Table of change in volume per atom, distance to the site's neighbours and maximum gap near the Fermi level for point defects in crystals that contain aluminium

The table lists change in volume per atom, distance to the site's neighbours and maximum gap near the Fermi level for 13 point defects in crystals that contain aluminium. All values were calculated with r2SCAN+rVV10 in the unnamed plane-wave code.

| crystal | crystal structure | defect | change in volume (%) | mean distance to neighbours (Å) | max. gap near the Fermi level (eV) |
|---|---|---|---|---|---|
| LaYAl2O6 | R32 | Si-doped, cell of 40 atoms | -0.87 | 1.796 | 4.8 |
| LuScAl2O6 | P-3m1 | N-doped, cell of 30 atoms | 0.74 | 1.866 | 3.9 |
| AlBO3 | R-3c | Zn-doped, cell of 40 atoms | 2.04 | 2.043 | 6.8 |
| Al2GaInO6 | R3 | Sn-doped, cell of 40 atoms | 3.85 | 2.075 | 3.3 |
| AlGaIn2O6 | R3 | Zr-doped, cell of 40 atoms | 3.92 | 2.088 | 2.7 |
| ScAlIn3N5 | R3m | O-doped, cell of 30 atoms | 0.94 | 2.170 | 0.5 |
| TiAl2O5 | Cmcm | S-doped, cell of 48 atoms | 4.31 | 2.246 | 2.7 |
| Al4CO4 | Cmc2_1 | 6.25% Pb | 2.51 | 2.275 | 1.8 |
| AlBAs2 | P-4m2 | 6.25% Si | 1.50 | 2.396 | 0.9 |
| Al4C3 | R-3m | Sb-doped, cell of 63 atoms | 3.94 | 2.439 | 1.0 |
| AlInB2P4 | Amm2 | Sn-doped, cell of 32 atoms | 1.47 | 2.473 | 0.5 |
| Al6Ge5 | R-3c | P-doped, cell of 66 atoms | -0.37 | 2.573 | 0.6 |
| Zn2AlCuS4 | I-42m | Pb-doped, cell of 40 atoms | 2.67 | 2.652 | 1.5 |

For Pb-doped Zn2AlCuS4, the distance to the site's neighbours is 2.652 Å. No other crystal in the table reaches this value. At the other end, Si-doped LaYAl2O6 has the smallest distance to the site's neighbours, 1.796 Å. In this table, a larger maximum gap near the Fermi level tends to go with a smaller distance to the site's neighbours. The tendency has exceptions. Pb-doped Zn2AlCuS4 and O-doped ScAlIn3N5 are an example of an exception. Although the maximum gap near the Fermi level of Pb-doped Zn2AlCuS4 is larger, at 1.5 eV against 0.5 eV, its distance to the site's neighbours is larger, at 2.652 Å against 2.170 Å. The mean distance to the site's neighbours is 2.056 Å for the 7 crystals that contain oxygen and 2.450 Å for all others.